The table lists minimum direct gap and maximum zone-centre phonon frequency without LO shift for 7 crystals of two elements, calculated with PBEsol in Quantum ESPRESSO. The mean atomic mass is not a calculated result. It follows from the formula.

```
crystal	mean atomic mass (u)	minimum direct gap (eV)	max. phonon at Γ, no LO shift (cm⁻¹)
MgO (wurtzite)	20.2	3.383	519
ZrO2 (P4_2/mnm)	41.1	3.610	768
MgSe (P4_2/mnm)	51.6	2.500	310
SnS (Pnma)	75.4	0.784	275
ZnTe (zinc blende)	96.5	1.267	186
TlF (rock salt)	111.7	1.823	60
HgSe (P3_121)	139.8	0.693	213
```

The table shows a tendency toward a lower mean atomic mass in crystals with a higher maximum zone-centre phonon frequency without LO shift. The tendency does not hold for ZrO2 and MgO. Although the maximum zone-centre phonon frequency without LO shift of ZrO2 (768 cm⁻¹) is higher than that of MgO (519 cm⁻¹), its mean atomic mass (41.1 u) is higher than that of MgO (20.2 u). Maximum zone-centre phonon frequency without LO shift ranges from 60 cm⁻¹ for TlF to 768 cm⁻¹ for ZrO2.